Using PBEsol as implemented in CP2K, we obtain the electron affinity, ionisation energy and band gap of 6 films that contain oxygen, shown in the table. Before these calculations, the crystal structures are relaxed with LDA.

| crystal | crystal structure | film | electron affinity (eV) | ionisation energy (eV) | band gap (eV) |
|---|---|---|---|---|---|
| Cu3AgO2(110) | Cmce | 8.7 Å | 5.35 | 5.605 | 0.25 |
| InGaZnO4(11-20) | R3m | 6.6 Å | 4.69 | 6.330 | 1.64 |
| LiNbO3(11-20) | R3c | 10.1 Å | 4.05 | 7.167 | 3.12 |
| ZrO2(100) | P4_2/nmc | 7.1 Å | 2.42 | 5.855 | 3.43 |
| HfO2(010) | P2_1/c | 5.1 Å | 1.68 | 3.755 | 2.07 |
| MgO(001) | rock salt | 12.5 Å | 1.23 | 5.171 | 3.94 |

The band gap ranges from 0.25 eV for Cu3AgO2(110) to 3.94 eV for MgO(001). In most cases, the crystal with the larger electron affinity has the smaller band gap. LiNbO3(11-20) departs from this trend: its electron affinity is larger than that of HfO2(010) (4.05 eV against 1.68 eV), yet its band gap is larger (3.12 eV against 2.07 eV).